**Minimum direct gaps of crystals of three elements: calculated values**

Calculations with PBE0 in VASP gave the minimum direct gaps for 11 crystals of three elements, which are tabulated below. The crystal structures had been relaxed with r2SCAN before these calculations. Values of the mean atomic mass were taken from the formula of each crystal rather than from the calculations.

```
crystal,structure,minimum direct gap (eV),mean atomic mass (u)
Li7TaO6,R3,7.085,23.25
GaAl3N4,Cm,5.639,25.84
Yb2Ti2O7,Fd-3m,5.006,50.35
GaAsS4,I-4,4.035,45.48
TiSiC2,R3m,2.924,24.99
Y2H2C,I-4m2,2.689,38.37
Ga2AsP,Pmn2_1,2.623,61.34
Na4HgP2,R-3m,2.459,50.64
BaCu2S2,I4/mmm,2.143,65.71
Al4Sb3P,Pmm2,2.067,63.02
In5As3P2,Imm2,1.254,86.08
```

Across the table, the mean atomic mass mostly decreased where the minimum direct gap increased. The comparison of Yb2Ti2O7 with TiSiC2 ran counter to this: a minimum direct gap of 5.006 eV against 2.924 eV came with a mean atomic mass of 50.35 u against 24.99 u, so the mean atomic mass of Yb2Ti2O7 was higher.